The following 7 crystals of four elements are shown with minimum direct gaps. The calculations used MS-PBEl and were run in VASP. All calculations start from structures relaxed with r2SCAN. The mean atomic mass is fixed by the formula. It is not an output of the calculations.

```
crystal     structure  mean atomic mass (u)  minimum direct gap (eV)
AlGa2InSb4       Amm2                 96.04                     0.16
ZnBeSn2As4        I-4                 76.44                     0.60
Zn2AlAgTe4      I-42m                 97.00                     1.32
Ca2AlAgTe4      I-42m                 90.68                     2.14
Ba3HfSnO7        I4mm                 68.43                     3.56
Sr3HfSnO7        I4mm                 56.00                     3.89
Ca3HfSnO7        I4mm                 44.12                     4.04
```

- Of these crystals, Ca3HfSnO7 has the largest minimum direct gap, at 4.04 eV. AlGa2InSb4 has the smallest minimum direct gap, at 0.16 eV.
- Where the mean atomic mass is higher, the minimum direct gap is mostly smaller.
- One exception is Zn2AlAgTe4 against AlGa2InSb4. Zn2AlAgTe4 has the higher mean atomic mass (97.00 u against 96.04 u), but its minimum direct gap is larger: 1.32 eV against 0.16 eV.
- The table can be split by whether the crystals contain oxygen. The 3 that do have a mean minimum direct gap of 3.83 eV. The others have a mean of 1.05 eV.